Crystals of two elements: longitudinal speed of sound, transverse speed of sound, Young's modulus and bulk modulus

This table gives the longitudinal speed of sound, transverse speed of sound, Young's modulus and bulk modulus of 11 crystals of two elements. The values come from PET-OMat-S calculations run in UPET.

| crystal | structure | longitudinal speed of sound (km/s) | transverse speed of sound (km/s) | Young's modulus (GPa) | bulk modulus (GPa) |
|---|---|---|---|---|---|
| CdAu5 | F-43m | 2.94 | 1.07 | 49.77 | 109.37 |
| Si3Sb4 | P6_3/m | 3.38 | 1.51 | 25.81 | 34.49 |
| SrPd2 | cubic Laves | 3.85 | 1.95 | 80.95 | 77.99 |
| Ta8Cr | I4/mmm | 3.94 | 1.59 | 111.34 | 191.79 |
| LaAl | CsCl type | 4.23 | 2.45 | 74.87 | 49.59 |
| CoAg | NiAs type | 4.41 | 2.14 | 117.15 | 127.11 |
| Al2Pt | antifluorite | 4.51 | 1.60 | 57.19 | 132.09 |
| Fe7Ni | Cmmm | 5.22 | 2.77 | 163.48 | 139.18 |
| RhRu3 | Imm2 | 6.38 | 3.60 | 400.47 | 284.74 |
| Fe4B3 | C2/c | 7.71 | 4.47 | 353.77 | 232.53 |
| AlN | wurtzite | 10.51 | 6.20 | 303.55 | 189.28 |

As a rule, a higher Young's modulus comes with a higher bulk modulus. The trend is clear but not strict. Against the trend, the bulk modulus of SrPd2 is lower than that of Al2Pt, at 77.99 GPa against 132.09 GPa. This holds although the Young's modulus of SrPd2 is higher, at 80.95 GPa against 57.19 GPa.

The comparison of LaAl with CdAu5 gives another counterexample. For Young's modulus, the values are 74.87 GPa for LaAl and 49.77 GPa for CdAu5, so the Young's modulus of LaAl is higher. For bulk modulus, the values are 49.59 GPa for LaAl and 109.37 GPa for CdAu5, so the bulk modulus of LaAl is lower. The bulk modulus ranges from 34.49 GPa for Si3Sb4 to 284.74 GPa for RhRu3.